For 8 crystals of space group P-43m, we calculated band gap, effective electron mass and effective hole mass with GLLB-SC in GPAW. The results are in the table. Before the calculations, the structures were relaxed with r2SCAN.

```
crystal   band gap (eV)  electron mass (mₑ)  hole mass (mₑ)
GaB3N4             5.88               0.498            0.71
Sc3AlN4            4.65               0.439            3.41
Mg4TeSe3           4.27               0.277            0.58
Mg3ZnSe4           3.96               0.214            0.53
Be4TeSe3           3.41               0.333            0.36
Cu4I3Cl            2.40               0.206            0.48
Cu4ICl3            2.32               0.266            0.77
Zn4TeSe3           1.91               0.115            0.25
```

The band gap is largest for GaB3N4, with 5.88 eV, and smallest for Zn4TeSe3, with 1.91 eV. A larger band gap tends to go with a larger effective electron mass. The trend fails for Mg4TeSe3 and Be4TeSe3. Mg4TeSe3 has the larger band gap of the two, 4.27 eV against 3.41 eV. Still, its effective electron mass is smaller, at 0.277 mₑ against 0.333 mₑ.